# Shear modulus and minimum optical phonon frequency of crystals of space group Pmmn

For 8 crystals of space group Pmmn, the shear modulus and minimum optical phonon frequency were calculated with PET-MAD-S 1.6, using UPET. The results are given in the following table.

```
crystal,shear modulus (GPa),min. optical phonon at Γ (cm⁻¹)
Cu2AgSn,28.0,71.1
TiV,43.0,69.1
ScInN2,117.2,120.9
ScTiN2,169.3,214.0
HfTiC2,176.2,128.8
CuAg2Sn,23.2,49.5
Au3Pb,12.2,16.9
CaCdF4,33.0,94.8
```

The shear modulus ranged from 12.2 GPa for Au3Pb to 176.2 GPa for HfTiC2. Crystals with a higher shear modulus generally also had a higher minimum optical phonon frequency. This did not hold for TiV and Cu2AgSn. The shear modulus of TiV, 43.0 GPa, exceeded that of Cu2AgSn, 28.0 GPa, but the minimum optical phonon frequency of TiV was lower, at 69.1 cm⁻¹ against 71.1 cm⁻¹. Averaged over the 3 crystals that contain titanium, the shear modulus was 129.5 GPa, compared with 42.7 GPa for the remaining crystals.